For 9 crystals of space group P4/mmm, the degree of spin polarisation near the Fermi level, density of states near the Fermi level and maximum atomic spin moment were calculated with WC, using FLEUR. The values are collected below. The crystal structures were relaxed beforehand with PBE, a different method from the one used for these values.

```
crystal  degree of spin polarisation (%)  DOS within 0.2 eV of the Fermi level (states/eV per atom)  max. spin moment of an atom (μB)
Co2NiPt                             66.1                                                       1.07                              1.84
MnFePd2                             67.7                                                       1.07                              3.70
V2MnFe                              47.4                                                       0.92                              0.79
TiFe2Mo                             44.5                                                       0.87                              1.19
Nb2MnFe                             50.1                                                       0.80                              1.15
Fe3Ni2                              31.9                                                       0.71                              2.63
Ta2MnFe                             57.9                                                       0.66                              1.02
MnAl2Cu                              3.4                                                       0.40                              2.22
Al2CoRh                             26.8                                                       0.35                              0.28
```

- Down the group, the density of states near the Fermi level drops step by step: V2MnFe 0.92 states/eV per atom, Nb2MnFe 0.80 states/eV per atom, Ta2MnFe 0.66 states/eV per atom.
- On the whole, the degree of spin polarisation near the Fermi level rises with the density of states near the Fermi level: where the density of states near the Fermi level is higher, the degree of spin polarisation near the Fermi level tends to be higher too.
- This does not hold for TiFe2Mo against Ta2MnFe. With 0.87 states/eV per atom its density of states near the Fermi level is higher than the 0.66 states/eV per atom of Ta2MnFe, but its degree of spin polarisation near the Fermi level is lower: 44.5 % compared with 57.9 %.
- The 6 crystals that contain iron have a mean density of states near the Fermi level of 0.84 states/eV per atom, the others one of 0.61 states/eV per atom.